**Computed values for crystals of space group P-3m1 that contain iodine: lattice parameter a, minimum direct gap and density**

The table summarizes PBEsol results from GPAW 26.7.0 for the lattice parameter a, minimum direct gap and density of 8 crystals of space group P-3m1 that contain iodine.

```json
[
  {"crystal": "Cs5RbI6", "a (Å)": 5.3636, "minimum direct gap (eV)": 3.9, "density (g/cm³)": 3.829},
  {"crystal": "Cs2NaI3", "a (Å)": 5.0434, "minimum direct gap (eV)": 3.6, "density (g/cm³)": 3.929},
  {"crystal": "KTlI2", "a (Å)": 4.8168, "minimum direct gap (eV)": 2.8, "density (g/cm³)": 4.911},
  {"crystal": "K2AgI3", "a (Å)": 4.6241, "minimum direct gap (eV)": 2.4, "density (g/cm³)": 4.327},
  {"crystal": "RbAgI2", "a (Å)": 4.5319, "minimum direct gap (eV)": 2.2, "density (g/cm³)": 5.214},
  {"crystal": "KAgI2", "a (Å)": 4.4860, "minimum direct gap (eV)": 2.3, "density (g/cm³)": 4.935},
  {"crystal": "Na2AgI3", "a (Å)": 4.4284, "minimum direct gap (eV)": 2.4, "density (g/cm³)": 4.820},
  {"crystal": "Na3I2Br", "a (Å)": 4.4203, "minimum direct gap (eV)": 3.3, "density (g/cm³)": 3.651}
]
```

There is a general trend for the minimum direct gap to be smaller where the density is higher. Still, there are departures from the trend, such as KTlI2 and K2AgI3. Here KTlI2 has the higher density, at 4.911 g/cm³ against 4.327 g/cm³, while its minimum direct gap is larger, at 2.8 eV against 2.4 eV.